The values in this table were calculated, not taken from elsewhere: formation energy, minimum direct gap and minimum optical phonon frequency for 9 crystals of four elements, from PBEsol runs in Quantum ESPRESSO 7.5.

| crystal | structure | formation energy (eV/atom) | minimum direct gap (eV) | min. optical phonon at Γ (cm⁻¹) |
|---|---|---|---|---|
| YScAl2N4 | Pmm2 | -1.4949 | 0.871 | -168 |
| MgTaNbO6 | P-42_1m | -2.8641 | 2.484 | -46 |
| ScTaPb2O6 | Amm2 | -2.4276 | 2.797 | 44 |
| Sr2BIN2 | R-3m | -1.3942 | 2.961 | 49 |
| KSrIn3P4 | P-43m | -0.0813 | 0.370 | 61 |
| KTiCuN2 | P-4m2 | -0.6690 | 1.312 | 91 |
| Ca6SbPN2 | P4/mmm | -1.1493 | 0.494 | 92 |
| BaSrFeH6 | F-43m | -0.5541 | 1.216 | 117 |
| AlGaB2N4 | P-42m | -0.8815 | 3.231 | 273 |

The lowest minimum optical phonon frequency belonged to YScAl2N4 (-168 cm⁻¹) and the highest minimum optical phonon frequency to AlGaB2N4 (273 cm⁻¹). There was a general tendency for a higher minimum optical phonon frequency to go with a higher formation energy. One exception was AlGaB2N4: its minimum optical phonon frequency was higher than that of KSrIn3P4 (273 cm⁻¹ against 61 cm⁻¹), yet its formation energy was lower (-0.8815 eV/atom against -0.0813 eV/atom).

In the phonon table, a negative frequency stood for an imaginary one, which meant the structure was not stable in this form. Whether all of these crystals can be made was not something the calculations could show, and a few exist only on paper.